# Volumes per atom across crystals of space group C2/m

For 11 crystals of space group C2/m we calculated the volumes per atom with LDA in SIESTA 5.4.2, and the table collects those values. The mean atomic mass isn't something we calculated. It follows directly from the formula.

```
crystal     mean atomic mass (u)  volume per atom (Å³)
Mg3ZnO4                       25                   9.2
Na2LiRh3O6                    38                  10.0
ZrTi2MoC4                     41                  10.4
Ni2Cu3                        62                  10.5
Ta6WC7                        97                  10.7
Sc2InN3                       41                  11.4
In2Si2O7                      36                  11.7
Se                            79                  22.5
HfTe2                        145                  27.9
Sb4Te3S3                      97                  28.2
Sn4Te3Se                     117                  29.6
```

Among these crystals, Sn4Te3Se has the largest volume per atom, 29.6 Å³, while Mg3ZnO4 has the smallest, 9.2 Å³. So volume per atom and mean atomic mass tend to rise together, and a larger volume per atom generally means a higher mean atomic mass. Not every crystal fits, though. In2Si2O7 has a volume per atom of 11.7 Å³ against 10.5 Å³ for Ni2Cu3, but its mean atomic mass, at 36 u, is lower than the 62 u of Ni2Cu3. Take the 3 crystals that contain tellurium. Their mean volume per atom is 28.6 Å³. For the remaining crystals it's 12.1 Å³. It helps to remember that LDA tends to give slightly smaller volumes than measured, so the densities are slightly high.